The table lists the work function and mean nearest-neighbour distance of 10 films that contain tungsten, calculated with PBE in the unnamed plane-wave code.

| crystal | crystal structure | film | work function (eV) | mean nearest-neighbour distance (Å) |
|---|---|---|---|---|
| WMo(010) | Cmmm | 18.0 Å | 4.607 | 2.708 |
| TaW2Mo(001) | – | 9 Å, Ta at the surface | 4.752 | 2.696 |
| Al5W(10-10) | P6_322 | 8.5 Å | 4.174 | 2.672 |
| Zr3TiRuW2Si2(010) | – | 12 Å, Ti at the surface | 3.624 | 2.583 |
| NbWMo2(010) | Cmm2 | 4.5 Å | 4.465 | 2.574 |
| AlW2N(10-10) | P6_3/mmc | 4.9 Å | 4.463 | 2.238 |
| WMoN2(100) | Imm2 | 7.2 Å | 4.434 | 2.124 |
| VW2N3(010) | Amm2 | 8.5 Å | 4.406 | 2.087 |
| WMoC(100) | I-4m2 | 6.5 Å | 4.358 | 2.079 |
| IrWO4(001) | P2_1/c | 5.2 Å | 5.754 | 1.888 |

The mean nearest-neighbour distance does not follow the work function in any recognisable way within this table. With 2.708 Å, WMo(010) has the largest mean nearest-neighbour distance of all, while the mean nearest-neighbour distance of IrWO4(001), 1.888 Å, is the smallest in the table.